Computed maximum gap near the Fermi level and maximum shift of a host atom of oxygen interstitials in crystals that contain oxygen

The following table gives the maximum gap near the Fermi level and maximum shift of a host atom for 14 oxygen interstitials in crystals that contain oxygen. These values come from PBEsol calculations carried out in VASP.

```
crystal	crystal structure	defect	max. gap near the Fermi level (eV)	max. shift of a host atom (Å)
WO3	ReO3 type	O interstitial, cell of 33 atoms	0.47	0.01
Al2O3	C2/m	O interstitial, cell of 31 atoms	3.54	0.33
GeO2	P3_221	O interstitial, cell of 28 atoms	2.40	0.54
Zn3CdO4	Amm2	O interstitial, cell of 33 atoms	0.48	0.57
SnO2	I4_1/amd	O interstitial, cell of 31 atoms	0.99	0.59
Li2Si2O5	Ccc2	O interstitial, cell of 37 atoms	3.67	0.67
Zr3TiO8	I-42m	O interstitial, cell of 25 atoms	3.03	0.69
MgGeO3	R32	O interstitial, cell of 41 atoms	2.95	0.70
AlInO3	R32	O interstitial, cell of 41 atoms	2.31	0.72
Ta2O5	Cmmm	O interstitial, cell of 29 atoms	2.13	0.72
MgO	wurtzite	O interstitial, cell of 49 atoms	3.24	0.75
CdAs2O6	P-31m	O interstitial, cell of 28 atoms	1.01	0.81
SiSn3O8	Cmmm	O interstitial, cell of 25 atoms	1.44	0.90
ZrTi3O8	Pm	O interstitial, cell of 25 atoms	2.76	1.10
```

Of the crystals in the table, the O interstitial in Li2Si2O5 has the largest maximum gap near the Fermi level (3.67 eV) and the O interstitial in WO3 the smallest maximum gap near the Fermi level (0.47 eV). No systematic trend connects the maximum shift of a host atom with the maximum gap near the Fermi level in the table.